Band gaps for a set of crystals of space group Imm2

Below are the band gaps of 12 crystals of space group Imm2. They come from LDA calculations in Quantum ESPRESSO 7.5. All geometries had been optimized with PBE+D3(BJ) before this work. Mean atomic masses are taken from the formula alone.

\begin{tabular}{lrr}
\hline
crystal & mean atomic mass (u) & band gap (eV) \\
\hline
AlB3P4 & 22.9 & 0.494 \\
InB3N4 & 25.4 & 0.000 \\
AlB7As8 & 43.9 & 0.252 \\
AlB3As4 & 44.9 & 0.381 \\
VMo3S8 & 49.6 & 0.000 \\
WMo3S8 & 60.7 & 0.714 \\
ReMo3S8 & 60.9 & 0.000 \\
Mo2TeS3 & 69.3 & 0.289 \\
W3MoS8 & 75.3 & 0.766 \\
ReW2MoS8 & 75.5 & 0.000 \\
W3MoSe2S6 & 83.1 & 0.743 \\
NbW3Se8 & 106.3 & 0.000 \\
\hline
\end{tabular}

No clear trend connects the band gap with the mean atomic mass in this set.